We calculated the volume per atom and density of 12 crystals of space group P4/mbm with PBE in Quantum ESPRESSO 7.5. The table reports the results.

```
crystal,volume per atom (Å³),density (g/cm³)
Sc2InNi2,17.22,6.2
SrSnO3,13.75,6.1
Sr2TiIrO6,12.35,6.9
Ba4In2Te2S5,30.89,4.9
KBaI3,55.82,3.3
La3Si2,27.98,5.6
CsPbI3,50.79,4.7
NaTaO3,12.27,6.8
CsGeI3,43.25,4.5
RbTlF4,20.37,5.0
CsSnI3,48.93,4.3
TaAgO3,12.50,8.9
```

The density mostly falls as the volume per atom rises. Compare TaAgO3 with NaTaO3. The volume per atom is 12.50 Å³ for TaAgO3 and 12.27 Å³ for NaTaO3. The density, however, is 8.9 g/cm³ for TaAgO3 and 6.8 g/cm³ for NaTaO3, so it is higher for TaAgO3. The atoms in TaAgO3 occupy more room than those in NaTaO3. They are also heavier, with a mean mass of 67 u against 50 u. The mass difference is the larger effect, and it makes TaAgO3 the denser crystal. Among these crystals, TaAgO3 reaches the highest density. The crystal with the lowest density is KBaI3.